We calculated the Debye temperature, longitudinal speed of sound and density of 12 crystals of space group P2_1 with MACE-MPA-0, using MACE 0.3.16, and collect the values below.

| crystal | elastic Debye temperature (K) | longitudinal speed of sound (km/s) | density (g/cm³) |
|---|---|---|---|
| Al2CoNi | 541 | 6.7 | 5.9 |
| NbAlO4 | 619 | 7.8 | 5.0 |
| CoRuSi2 | 579 | 7.1 | 7.4 |
| Si3GeC2 | 585 | 7.8 | 3.7 |
| FeMoSi2 | 517 | 6.6 | 6.6 |
| RhIrSb2Se2 | 328 | 4.8 | 9.5 |
| Ge4SnPb | 217 | 3.7 | 6.1 |
| Mg2AlInP2O10 | 424 | 5.7 | 3.1 |
| TiNbO4 | 543 | 7.3 | 5.3 |
| NiRuGe2 | 358 | 4.9 | 9.3 |
| Ru2SiGe | 454 | 5.7 | 9.0 |
| ScNbO4 | 594 | 7.8 | 4.9 |

Crystals with a higher longitudinal speed of sound mostly have a higher Debye temperature as well. An exception appears between TiNbO4 (longitudinal speed of sound 7.3 km/s, Debye temperature 543 K) and CoRuSi2 (longitudinal speed of sound 7.1 km/s, Debye temperature 579 K). The longitudinal speed of sound is higher for TiNbO4, but its Debye temperature is lower. No crystal in the table exceeds the Debye temperature of NbAlO4, and none falls below that of Ge4SnPb. Averaged over the 3 crystals that contain niobium, the Debye temperature is 585 K. The remaining crystals average 445 K.